Here you find 12 crystals that contain aluminium with their effective hole mass and band gap, each calculated with optB88-vdW in CP2K. Before these calculations, another method, r2SCAN, relaxed the structures. These calculations do not tell us whether all of these crystals can be made. Some of them exist only on paper.

| crystal | structure | hole mass (mₑ) | band gap (eV) |
|---|---|---|---|
| AlGa5As4P2 | Pmm2 | 0.140 | 1.0 |
| Al5GaP6 | Cm | 0.328 | 1.8 |
| YAlGa2N4 | I-4 | 1.759 | 2.0 |
| AlGa4P5 | R3m | 0.227 | 1.7 |
| La2AlBiO6 | P-6m2 | 0.932 | 2.3 |
| Al2GaIn3N6 | P3m1 | 0.316 | 0.3 |
| Al3GaSb2As2 | Amm2 | 0.135 | 0.5 |
| La2LuAlO6 | P-6m2 | 2.142 | 3.4 |
| Al5GaAs6 | Cm | 0.215 | 1.5 |
| AlGa4N5 | R3m | 0.453 | 2.1 |
| La2LuAlO6 | C2/m | 1.418 | 3.7 |
| AlGa4As5 | R3m | 0.095 | 0.5 |

The band gap ranges from 0.3 eV for Al2GaIn3N6 up to 3.7 eV for La2LuAlO6 (C2/m). As the band gap rises, the effective hole mass tends to rise too.

The tendency breaks for AlGa5As4P2 and Al2GaIn3N6. With 1.0 eV against 0.3 eV, the band gap of AlGa5As4P2 is larger, yet its effective hole mass (0.140 mₑ) is smaller than that of Al2GaIn3N6 (0.316 mₑ). Compare La2AlBiO6 and YAlGa2N4 as well. Of the two, La2AlBiO6 shows the larger band gap, 2.3 eV against 2.0 eV, and still its effective hole mass of 0.932 mₑ is smaller than the 1.759 mₑ of YAlGa2N4. The mean band gap is 3.1 eV for the 3 crystals that contain lanthanum and 1.3 eV for the rest. Go down the group in AlGa4N5 2.1 eV, AlGa4P5 1.7 eV, AlGa4As5 0.5 eV, and the band gap decreases each time.